**Properties of sulfur-doped crystals: distance to the site's neighbours, change in volume per atom and substitution energy**

For each of 13 sulfur-doped crystals, the table records the distance to the site's neighbours, change in volume per atom and substitution energy as calculated with SevenNet-l3i5 in SevenNet 0.13.0.

```
crystal      crystal structure                     defect  mean distance to neighbours (Å)  change in volume (%)  substitution energy (eV)
Ga3In3As2P4               P3m1  S-doped, cell of 36 atoms                           2.6325                -0.447                      -0.7
TaWMoP3                   P3m1  S-doped, cell of 24 atoms                           2.4836                -0.471                       0.6
Zr2HfTiO8                   P2  S-doped, cell of 48 atoms                           2.4870                 0.782                       4.3
Li3PO4                  Pmn2_1  S-doped, cell of 32 atoms                           1.9891                 5.143                       3.8
MgGeN2                    R-3m  S-doped, cell of 28 atoms                           2.3682                 5.519                       1.5
Hf2CN                     R-3m  S-doped, cell of 28 atoms                           2.4575                 3.040                       1.4
Hf4CN2                  I4/mmm  S-doped, cell of 35 atoms                           2.4466                 2.281                       1.3
Al6C3N2                   R-3m  S-doped, cell of 33 atoms                           2.3317                 3.595                       0.8
B3PC6N2                     P1  S-doped, cell of 48 atoms                           1.8166                 2.731                       2.1
Zr3CN                      R3c  S-doped, cell of 30 atoms                           2.5235                 2.179                      -1.0
AlP                zinc blende  S-doped, cell of 32 atoms                           2.4409                 0.171                      -0.6
CdSnO3                     R-3  S-doped, cell of 40 atoms                           2.4487                 2.547                       2.5
BaCd2P2                  P-3m1  S-doped, cell of 30 atoms                           2.8469                 0.081                      -1.0
```

On the whole, the change in volume per atom is smaller where the distance to the site's neighbours is larger. Compared with S-doped B3PC6N2, S-doped MgGeN2 has the larger distance to the site's neighbours (2.3682 Å against 1.8166 Å) and yet the larger change in volume per atom (5.519 % against 2.731 %). Another exception concerns S-doped Hf2CN and S-doped AlP. Of the two, S-doped Hf2CN has the larger distance to the site's neighbours, 2.4575 Å as opposed to 2.4409 Å, whereas its change in volume per atom is larger: 3.040 % for S-doped Hf2CN and 0.171 % for S-doped AlP. The distances to the site's neighbours of S-doped TaWMoP3 and S-doped CdSnO3, 2.4836 Å and 2.4487 Å, are nearly equal, whereas their changes in volume per atom, -0.471 % and 2.547 %, are distinctly apart. Of the crystals listed, S-doped BaCd2P2 has the largest distance to the site's neighbours, at 2.8469 Å, and S-doped B3PC6N2 the smallest, at 1.8166 Å. All defects are taken as neutral, with energies referred to exchange of atoms with the pure elements.